Gap between filled and empty levels and substitution energy for tellurium-doped crystals that contain sulfur

These are my PBE+D3(BJ) results from GPAW 26.7.0 for 15 tellurium-doped crystals that contain sulfur, listing the gap between filled and empty levels and substitution energy of each.

| crystal | crystal structure | defect | gap between filled and empty levels (eV) | substitution energy (eV) |
|---|---|---|---|---|
| SbSI | Pnma | Te-doped, cell of 24 atoms | 0.03 | 1.79 |
| Mo2SeS3 | P-3m1 | Te-doped, cell of 36 atoms | 0.18 | 0.81 |
| SnSeS | P3m1 | Te-doped, cell of 36 atoms | 0.26 | 0.64 |
| In2SeS | R3m | Te-doped, cell of 28 atoms | 0.44 | 0.57 |
| ZrS2 | CdI2 type | Te-doped, cell of 27 atoms | 0.46 | 1.37 |
| GaIn3Se2S2 | P3m1 | Te-doped, cell of 32 atoms | 0.46 | 0.67 |
| Hf3SeS5 | P3m1 | Te-doped, cell of 36 atoms | 0.49 | 1.48 |
| W2Se3S | P-6m2 | Te-doped, cell of 36 atoms | 0.54 | 0.88 |
| MoSeS | P-6m2 | Te-doped, cell of 24 atoms | 0.64 | 1.10 |
| Sn4SeS7 | Cm | Te-doped, cell of 24 atoms | 0.76 | 0.92 |
| WS2 | P6_3/mmc | Te-doped, cell of 24 atoms | 0.80 | 1.50 |
| Sb4Se3S3 | Pmc2_1 | Te-doped, cell of 40 atoms | 0.84 | 0.44 |
| Ga4Se3S | P3m1 | Te-doped, cell of 32 atoms | 0.85 | 0.70 |
| Ga2SeS | P3m1 | Te-doped, cell of 32 atoms | 1.03 | 0.95 |
| Al8Se7S | P3m1 | Te-doped, cell of 64 atoms | 1.15 | 0.94 |

Of all the entries, Te-doped SbSI comes out with the highest substitution energy (1.79 eV), while the lowest substitution energy belongs to Te-doped Sb4Se3S3 (0.44 eV). The gap between filled and empty levels tells you little about the substitution energy in this table. I don't see a consistent pattern. The 12 crystals that contain selenium have a mean substitution energy of 0.84 eV, the others one of 1.55 eV.

These are neutral defects. Their energies are for atoms exchanged with the pure elements.